For 14 crystals that contain tungsten, we calculated the formation energy, longitudinal speed of sound and Debye temperature with PBEsol, using the unnamed plane-wave code, and gathered the results in the table. One property here is not a result of the calculations at all: the mean atomic mass follows from the formula alone.

```
crystal      structure  formation energy (eV/atom)  longitudinal speed of sound (km/s)  mean atomic mass (u)  elastic Debye temperature (K)
Al10WMo           P321                     −0.2003                                 7.3                 45.80                         599.12
WMoSn2O10           Pm                     −1.6596                                 2.7                 48.37                         198.94
MgWS4             P2/c                     −0.6657                                 4.4                 56.06                         242.14
IrW3O8            Immm                     −1.6697                                 6.2                 72.64                         458.68
Ti2AlW          P4/mmm                     −0.2897                                 5.7                 76.64                         415.26
WMoSiN            Pmm2                     −0.2282                                 6.2                 80.47                         439.68
W4Si7Ge           Imm2                     −0.3867                                 6.9                 83.72                         597.71
TiRuWC          P6_3mc                     −0.3672                                 5.8                 86.20                         407.60
Co2W       cubic Laves                     −0.0315                                 6.1                100.57                         495.41
CoW               R-3m                      0.2831                                 4.9                121.39                         299.74
TaWMo2            Cmm2                     −0.0677                                 5.5                139.17                         381.93
RhW            WC type                     −0.0832                                 5.4                143.38                         367.97
NiPt3W              Cm                     −0.2782                                 4.8                165.55                         340.79
PtRuW2            Pmm2                     −0.1291                                 5.4                165.96                         405.11
```

Crystals with a higher longitudinal speed of sound tend to have a higher Debye temperature as well, though not in every case. Not every crystal fits. WMoSiN has a longitudinal speed of sound of 6.2 km/s and Co2W one of 6.1 km/s, so the longitudinal speed of sound of WMoSiN is higher. Yet the Debye temperature of WMoSiN is lower: 439.68 K against 495.41 K. Al10WMo has the highest Debye temperature in the table, at 599.12 K, and WMoSn2O10 the lowest, at 198.94 K.